For 7 crystals of space group P3m1 that contain nitrogen, the minimum direct gaps were computed with PBE using CP2K, and the results are collected in the following table. The crystal structures used here had previously been relaxed with LDA. The mean atomic mass listed for each crystal is fixed by its formula rather than computed.

```
crystal    minimum direct gap (eV)  mean atomic mass (u)
Al3BN4                        4.72                 18.47
Al4GaInN6                     1.63                 31.38
AlGa2N3                       2.53                 34.74
YAlGaN3                       1.46                 37.94
YScGaN3                       1.75                 40.93
AlGaIn4N6                     0.40                 53.34
YGaBiN3                       0.56                 68.27
```

An inverse relation between minimum direct gap and mean atomic mass is observed: a larger minimum direct gap mostly goes with a lower mean atomic mass. Compare AlGa2N3 and Al4GaInN6: the minimum direct gap is larger for AlGa2N3 (2.53 eV against 1.63 eV), whereas the mean atomic mass of AlGa2N3 is higher (34.74 u against 31.38 u). This does not follow the tendency. The smallest minimum direct gap was calculated for AlGaIn4N6, 0.40 eV, whereas Al3BN4 reaches the largest minimum direct gap in the set, 4.72 eV.